Using GPAW, r2SCAN calculations were carried out for 9 crystals of space group Pm-3m. The table holds their calculated volume per atom and density. Unlike the other columns, the mean atomic mass came from the formula rather than from the calculations.

\begin{tabular}{lrrr}
\hline
crystal & volume per atom (Å³) & density (g/cm³) & mean atomic mass (u) \\
\hline
Sc3SnC & 18.52 & 4.762 & 53 \\
BaSr3S4 & 29.21 & 3.755 & 66 \\
Y3TlP4 & 23.11 & 5.344 & 74 \\
ZrTa3C4 & 11.52 & 12.292 & 85 \\
MgPb3S4 & 24.82 & 6.474 & 97 \\
Sr3PbO & 27.69 & 5.830 & 97 \\
Ge3PbTe4 & 28.79 & 6.744 & 117 \\
Sb & 29.34 & 6.892 & 122 \\
YPt3B & 16.04 & 14.178 & 137 \\
\hline
\end{tabular}

The mean atomic mass mostly rose with the density across the table. ZrTa3C4 and Ge3PbTe4 went against this tendency. ZrTa3C4 had the higher density (12.292 g/cm³ against 6.744 g/cm³), yet its mean atomic mass (85 u) was lower than that of Ge3PbTe4 (117 u).

Although its atoms were heavier on average, Ge3PbTe4 had the lower density of the two. This followed from its larger volume per atom (28.79 Å³ for Ge3PbTe4, 11.52 Å³ for ZrTa3C4), since density is mean atomic mass over volume per atom. Across the table, the density ranged from 3.755 g/cm³ for BaSr3S4 to 14.178 g/cm³ for YPt3B.